**Computed minimum direct gaps of crystals of four elements**

We ran HSE06@PBE calculations in GPAW 26.7.0 on 13 crystals of four elements, and the table shows the resulting minimum direct gaps. These calculations start from structures that had already been relaxed with PBE. The mean atomic mass is not a result of the calculations but follows directly from the chemical formula.

\begin{tabular}{lrrr}
\hline
crystal & structure & mean atomic mass (u) & minimum direct gap (eV) \\
\hline
BaZr2SnO6 & P4/mmm & 53.4 & 4.3 \\
Ge6SnTe6Se & Cm & 99.9 & 0.6 \\
Ba2NaLiSb2 & P-62m & 91.4 & 1.4 \\
MgZnSi2N4 & P2\_1 & 25.2 & 5.3 \\
Sr3Zr2HfO9 & P-3m1 & 51.2 & 5.5 \\
YTaN2F2 & P-4m2 & 56.0 & 3.4 \\
ZrHfGe2O6 & P4/mmm & 51.1 & 2.8 \\
LaLuGa2O6 & P4/mmm & 54.9 & 5.0 \\
SrHf2SnO6 & Amm2 & 65.9 & 4.5 \\
YGa2InO6 & Cm & 43.9 & 3.5 \\
RbNaAu6S4 & Cm & 118.2 & 2.0 \\
Zn2CdHg3S6 & P3m1 & 86.4 & 1.1 \\
Cs3Ta2NbO9 & P-3m1 & 66.5 & 3.3 \\
\hline
\end{tabular}

As a rule of thumb for this table, a larger minimum direct gap goes along with a lower mean atomic mass, though not in every case. The tendency does not hold for SrHf2SnO6 and ZrHfGe2O6. Although the minimum direct gap of SrHf2SnO6 is larger (4.5 eV against 2.8 eV), its mean atomic mass is higher than that of ZrHfGe2O6 (65.9 u against 51.1 u). The same happens with LaLuGa2O6 and YGa2InO6: although the minimum direct gap of LaLuGa2O6 is larger (5.0 eV compared with 3.5 eV), the mean atomic mass of LaLuGa2O6 is higher, at 54.9 u against 43.9 u for YGa2InO6.